The table lists the Fermi velocity and elastic constant C44 of 7 crystals that contain germanium, which we calculate with PBEsol in the unnamed code.

```
crystal            mean Fermi velocity (×10⁵ m/s)  C44 (GPa)
LiIn2Ge (Heusler)                             6.5       10.2
HfVGe2 (P4/mmm)                               2.5       11.7
Hf2GeSn (R3m)                                 4.3       76.9
IrWGe2 (Heusler)                              4.9       48.4
Ru2SiGe (P4/mmm)                              8.6       73.9
Si2GeC (P-4m2)                                5.2       93.1
BaAlGe (P-6m2)                                4.4       36.9
```

Ru2SiGe has the highest Fermi velocity in the table (8.6 ×10⁵ m/s), and HfVGe2 has the lowest Fermi velocity (2.5 ×10⁵ m/s). We find no clear connection between the Fermi velocity and the elastic constant C44 here.